Calculated with PET-MAD-S 1.6 in UPET 0.3.1, the mean nearest-neighbour distance and elastic constant C33 of 13 crystals of space group P3m1 that contain tellurium are set out below.

| crystal | mean nearest-neighbour distance (Å) | C33 (GPa) |
|---|---|---|
| Zn4Te2SeS | 2.4734 | 109 |
| GaCuTeSe | 2.4476 | 105 |
| Zn3Te2Se | 2.5488 | 98 |
| Zn5HgTe5Se | 2.6205 | 96 |
| Zn3CdTe4 | 2.6659 | 88 |
| Cd6Te2SeS3 | 2.6088 | 78 |
| Zn2Cd3HgTe6 | 2.7441 | 77 |
| Mg2Zn3HgTe6 | 2.6963 | 76 |
| Cd8Te4SeS3 | 2.6358 | 75 |
| ZnCdHgTe3 | 2.7402 | 75 |
| Mg4TeSe3 | 2.6018 | 70 |
| CdPbTeS | 2.7752 | 45 |
| Ge2SnTe2Se | 2.8291 | 26 |

The largest mean nearest-neighbour distance in the table belongs to Ge2SnTe2Se, at 2.8291 Å, and the smallest to GaCuTeSe, at 2.4476 Å. Where the elastic constant C33 is higher, the mean nearest-neighbour distance is generally smaller. Compare Zn3CdTe4 with Mg4TeSe3: the elastic constant C33 is 88 GPa for Zn3CdTe4 and 70 GPa for Mg4TeSe3, so higher for Zn3CdTe4, whereas the mean nearest-neighbour distance of Zn3CdTe4, 2.6659 Å, is larger than that of Mg4TeSe3, 2.6018 Å.